# Table of maximum atomic spin moment, density of states near the Fermi level and work function for films with (110) faces

Each row holds one of 6 films with (110) faces. The columns give maximum atomic spin moment, density of states near the Fermi level and work function. The values come from calculations with PBE in CP2K 2026.2. The crystal structures had been relaxed beforehand with LDA.

```json
[
  {"crystal": "MnAl2Ni(110)", "crystal structure": "P4/mmm", "film": "3.9 Å", "max. spin moment of an atom (μB)": 2.865, "DOS within 0.2 eV of the Fermi level (states/eV per atom)": 0.743, "work function (eV)": 4.64},
  {"crystal": "Fe2CoNi(110)", "crystal structure": "P4/mmm", "film": "6.1 Å", "max. spin moment of an atom (μB)": 2.875, "DOS within 0.2 eV of the Fermi level (states/eV per atom)": 0.864, "work function (eV)": 4.87},
  {"crystal": "MnCrGe2(110)", "crystal structure": "Heusler", "film": "4.1 Å", "max. spin moment of an atom (μB)": 2.924, "DOS within 0.2 eV of the Fermi level (states/eV per atom)": 0.597, "work function (eV)": 4.75},
  {"crystal": "MnZn2Ni(110)", "crystal structure": "P4/mmm", "film": "7.4 Å", "max. spin moment of an atom (μB)": 3.796, "DOS within 0.2 eV of the Fermi level (states/eV per atom)": 0.656, "work function (eV)": 4.40},
  {"crystal": "MnZn3Sn2S6(110)", "crystal structure": "–", "film": "7 Å, Sn at the surface", "max. spin moment of an atom (μB)": 4.362, "DOS within 0.2 eV of the Fermi level (states/eV per atom)": 0.146, "work function (eV)": 3.76},
  {"crystal": "MnZnS2(110)", "crystal structure": "–", "film": "7 Å, Mn at the surface", "max. spin moment of an atom (μB)": 4.479, "DOS within 0.2 eV of the Fermi level (states/eV per atom)": 0.249, "work function (eV)": 4.22}
]
```

At 4.87 eV, Fe2CoNi(110) has the largest work function in the table. At the other end stands MnZn3Sn2S6(110), with 3.76 eV. The density of states near the Fermi level and the work function tend to rise together in this table. The tendency fails for MnAl2Ni(110) and MnCrGe2(110). The density of states near the Fermi level is 0.743 states/eV per atom for MnAl2Ni(110) and 0.597 states/eV per atom for MnCrGe2(110). The work function is 4.64 eV for MnAl2Ni(110) and 4.75 eV for MnCrGe2(110), so that of MnAl2Ni(110) is smaller. Averaged over the 3 crystals that contain zinc, the work function is 4.13 eV. Averaged over the others, it is 4.75 eV.